# Crystals of space group P-62m: volume per atom, net spin moment per atom outside the frozen 4f shells and formation energy

What follows is a table of 9 crystals of space group P-62m. The volume per atom, net spin moment per atom outside the frozen 4f shells and formation energy given for each were calculated in VASP 6.6.1 with PBE.

\begin{tabular}{lrrr}
\hline
crystal & volume per atom (Å³) & net moment per atom, without frozen 4f (μB) & formation energy (eV/atom) \\
\hline
Tb3Ga3CoPt2 & 19.33 & 0.00 & -0.885 \\
NdGa2Ni3 & 15.67 & 0.00 & -0.520 \\
Dy2Ni6Ge3 & 15.29 & 0.00 & -0.509 \\
PrGa2Ni3 & 15.81 & 0.00 & -0.507 \\
Nd3Fe6Rh3Si5 & 14.55 & 0.01 & -0.343 \\
Tm2Co6Ge3 & 14.86 & 0.49 & -0.340 \\
TbHo2Co9Sn6 & 17.25 & 0.05 & -0.213 \\
TbMg4Ni & 21.32 & 0.00 & -0.140 \\
HoMn3Sn2 & 18.83 & 1.16 & -0.046 \\
\hline
\end{tabular}

The formation energy spans a range from -0.885 eV/atom for Tb3Ga3CoPt2 up to -0.046 eV/atom for HoMn3Sn2. As a broad tendency, the crystals with the higher formation energy are also those with the larger net spin moment per atom outside the frozen 4f shells, but the tendency admits exceptions. The tendency does not hold for TbMg4Ni and Nd3Fe6Rh3Si5. Here the crystal with the higher formation energy, TbMg4Ni (-0.140 eV/atom against -0.343 eV/atom), has the smaller net spin moment per atom outside the frozen 4f shells: 0.00 μB against 0.01 μB.